Results for crystals of space group R3: minimum direct gaps

The values of minimum direct gaps shown here for 6 crystals of space group R3 were obtained from calculations with r2SCANh, run in the unnamed plane-wave code. Structural relaxation was carried out in advance with PBE, and the values were calculated for those structures. The mean atomic mass is not a result of the calculations, but follows directly from the chemical formula.

| crystal | mean atomic mass (u) | minimum direct gap (eV) |
|---|---|---|
| LuSc3Al2Ga2O12 | 34.8 | 5.968 |
| ScGaIn2O6 | 44.0 | 3.777 |
| AlGaIn2O6 | 42.2 | 3.562 |
| YGaIn2O6 | 48.4 | 3.554 |
| GaIn2BiO6 | 60.4 | 3.462 |
| LuGaIn2O6 | 57.0 | 3.442 |

- Crystals with a larger minimum direct gap tend to have a lower mean atomic mass, though not in every case.
- A departure from this pattern is seen for ScGaIn2O6 and AlGaIn2O6. Their minimum direct gaps are 3.777 eV and 3.562 eV, so ScGaIn2O6 has the larger minimum direct gap, but the mean atomic masses are 44.0 u and 42.2 u, so the mean atomic mass of ScGaIn2O6 is higher.
- The largest minimum direct gap in the table belongs to LuSc3Al2Ga2O12 (5.968 eV), the smallest to LuGaIn2O6 (3.442 eV).